# Crystals of space group P-43m that contain selenium compared by heat capacity at 300 K, Debye temperature, formation energy and entropy at 298 K

The table lists heat capacity at 300 K, Debye temperature, formation energy and entropy at 298 K for 9 crystals of space group P-43m that contain selenium, calculated at the PET-OMAD-S level with UPET 0.3.1.

```
crystal   isobaric heat capacity at 300 K (J/(K·mol of atoms))  elastic Debye temperature (K)  formation energy (eV/atom)  entropy at 298 K (J/(K·mol of atoms))
Be4Se3S                                                  19.49                            485                     -0.8772                                   20.3
Zn3BeSe4                                                 22.94                            307                     -0.6942                                   32.4
Cu3PSe4                                                  23.58                            275                     -0.1273                                   35.7
Na7LiSe4                                                 24.86                            258                     -1.0481                                   36.5
Cd4SeS3                                                  23.46                            199                     -0.6121                                   38.3
NaLi7Se4                                                 22.88                            338                     -1.2069                                   27.4
Zn4Te3Se                                                 24.10                            229                     -0.4557                                   40.0
Cd4TeSe3                                                 24.19                            171                     -0.5082                                   44.4
Zn4TeSe3                                                 23.92                            256                     -0.5886                                   37.7
```

A higher entropy at 298 K tends to go with a lower Debye temperature. The trend does not hold for Zn4Te3Se and Cd4SeS3: with a higher entropy at 298 K (40.0 J/(K·mol of atoms) against 38.3 J/(K·mol of atoms)), Zn4Te3Se has a higher Debye temperature (229 K against 199 K).